# Young's modulus, bulk modulus and density of crystals that contain zinc

Below are Young's modulus, bulk modulus and density for 13 crystals that contain zinc. The values were computed with PET-OMat-S, using UPET. Unlike the other values, the mean atomic mass is not computed. It is derived from the formula.

```
crystal        structure  Young's modulus (GPa)  bulk modulus (GPa)  density (g/cm³)  mean atomic mass (u)
ZnFeB8              C2/m                    266                 183              4.2                  20.8
Zn4Si2GeSnN8          P1                    235                 163              5.5                  38.8
Zn4SiGe2SnN8          P1                    226                 156              5.8                  41.6
MnZnNiO4            Imma                    179                 155              5.4                  34.7
ZnSnN2             P-4m2                    175                 133              6.3                  53.0
V2Zn5Pt             C222                    115                 118              8.9                  78.0
HfZnCu2S4            I-4                     58                  74              5.2                  62.4
Zn6AsP3             R-3m                     64                  67              4.8                  56.0
ZnGeSbP       I2_12_12_1                     76                  55              4.9                  72.7
MgZn2Se3           I-4m2                     60                  52              4.4                  65.3
ZnHg2SeS2           Imm2                     53                  51              6.6                 101.6
ZnHg3Se3S            R3m                     45                  46              7.0                 117.0
ZnCd7Se8            P3m1                     43                  46              5.3                  92.8
```

In most cases, the higher the bulk modulus, the higher the Young's modulus. HfZnCu2S4 and ZnGeSbP depart from this. The bulk modulus of HfZnCu2S4 is higher (74 GPa against 55 GPa), but its Young's modulus is lower (58 GPa against 76 GPa). Mean bulk modulus: 49 GPa for the 4 crystals that contain selenium, 123 GPa for the rest.